Calculations with r2SCAN+rVV10 in VASP give the ionisation energy, band gap and electron affinity of the 10 sheets that contain tin listed below. Before these calculations, all structures were relaxed with a different method, PBE+D3(BJ).

```json
[
  {"crystal": "SnS2", "form": "parallel, S over S", "ionisation energy (eV)": 7.065, "band gap (eV)": 1.8, "electron affinity (eV)": 5.3},
  {"crystal": "SiSn3S8", "form": "2 layers", "ionisation energy (eV)": 6.862, "band gap (eV)": 1.5, "electron affinity (eV)": 5.4},
  {"crystal": "GeSnS4", "form": "single layer", "ionisation energy (eV)": 6.800, "band gap (eV)": 1.2, "electron affinity (eV)": 5.6},
  {"crystal": "ZrSnS4", "form": "4 layers", "ionisation energy (eV)": 6.770, "band gap (eV)": 0.3, "electron affinity (eV)": 6.5},
  {"crystal": "TiSn2S6", "form": "single layer", "ionisation energy (eV)": 6.712, "band gap (eV)": 0.9, "electron affinity (eV)": 5.8},
  {"crystal": "ZrSnSe2S2", "form": "2 layers", "ionisation energy (eV)": 6.411, "band gap (eV)": 0.0, "electron affinity (eV)": 6.4},
  {"crystal": "SnSe2", "form": "single layer", "ionisation energy (eV)": 6.292, "band gap (eV)": 1.0, "electron affinity (eV)": 5.3},
  {"crystal": "GeSn3Se8", "form": "2 layers", "ionisation energy (eV)": 6.165, "band gap (eV)": 0.5, "electron affinity (eV)": 5.7},
  {"crystal": "MgSn2O3", "form": "single layer", "ionisation energy (eV)": 5.162, "band gap (eV)": 2.6, "electron affinity (eV)": 2.5},
  {"crystal": "SnPbO2", "form": "2 layers", "ionisation energy (eV)": 3.470, "band gap (eV)": 1.5, "electron affinity (eV)": 2.0}
]
```

The band gap ranges from 0.0 eV for ZrSnSe2S2 to 2.6 eV for MgSn2O3. In general, the band gap is smaller where the electron affinity is larger, though not in every case. Compare SnS2 with SnPbO2: a larger electron affinity for SnS2 (5.3 eV against 2.0 eV) comes with a larger band gap (1.8 eV against 1.5 eV). Averaged over the 3 crystals that contain selenium, the band gap is 0.5 eV. For the remaining crystals it is 1.4 eV.